The table below lists the band gap and mean nearest-neighbour distance of 6 crystals that contain silicon, calculated with HSE06+D3 in VASP.

| crystal | structure | band gap (eV) | mean nearest-neighbour distance (Å) |
|---|---|---|---|
| Si4Se7S | P3m1 | 1.2 | 2.40 |
| SiTe2 | Ibam | 1.1 | 2.51 |
| AlSiPS | P3m1 | 1.9 | 2.28 |
| ScSiSe3 | P-31m | 2.0 | 2.36 |
| ScSiS3 | P-31m | 2.0 | 2.23 |
| SiTeS | Ima2 | 2.1 | 2.26 |

The smallest band gap is obtained for SiTe2 (1.1 eV) and the largest band gap for SiTeS (2.1 eV). Mean nearest-neighbour distance and band gap run roughly against each other: the crystals with a larger mean nearest-neighbour distance mostly have a smaller band gap. A counterexample is given by ScSiSe3 and AlSiPS. Although ScSiSe3 has the larger mean nearest-neighbour distance (2.36 Å against 2.28 Å), a larger band gap is obtained for it (2.0 eV against 1.9 eV).